Below you'll find the mean nearest-neighbour distance and density of 12 crystals of two elements. Everything was calculated in the unnamed code at the r2SCAN+rVV10 level. The mean atomic mass follows directly from the chemical formula, so no calculation was needed for it.

| crystal | mean nearest-neighbour distance (Å) | mean atomic mass (u) | density (g/cm³) |
|---|---|---|---|
| TlBi (P4/mmm) | 3.394 | 206.7 | 11.157 |
| BiTe (P-3m1) | 3.095 | 168.3 | 8.001 |
| Ti2In5 (P4/mbm) | 2.960 | 95.7 | 7.502 |
| GeS (rock salt) | 2.685 | 52.3 | 4.488 |
| Y3Ga8 (Immm) | 2.628 | 75.0 | 6.337 |
| Nb3Ni (Pm-3n) | 2.603 | 84.4 | 8.669 |
| V7Ir (I4/mmm) | 2.548 | 68.6 | 8.693 |
| CaO (rock salt) | 2.390 | 28.0 | 3.410 |
| Si5Ge (P3m1) | 2.358 | 35.5 | 2.887 |
| CdO (rock salt) | 2.344 | 64.2 | 8.283 |
| PbO (Pbcm) | 2.226 | 111.6 | 9.645 |
| MnO (R-3m) | 2.199 | 35.5 | 5.539 |

Roughly speaking, crystals with a higher density tend to have a higher mean atomic mass too. It doesn't hold for V7Ir compared with BiTe. Its density is higher (8.693 g/cm³ against 8.001 g/cm³), yet its mean atomic mass, at 68.6 u, is lower than that of BiTe, at 168.3 u.

For BiTe, the heavier atoms would point to a higher density, but they are spread out more, 34.927 Å³ per atom versus 13.104 Å³ for V7Ir. With density being mean atomic mass over volume per atom, that makes BiTe the less dense one. TlBi has the highest density here, 11.157 g/cm³. At the other end is Si5Ge, with 2.887 g/cm³.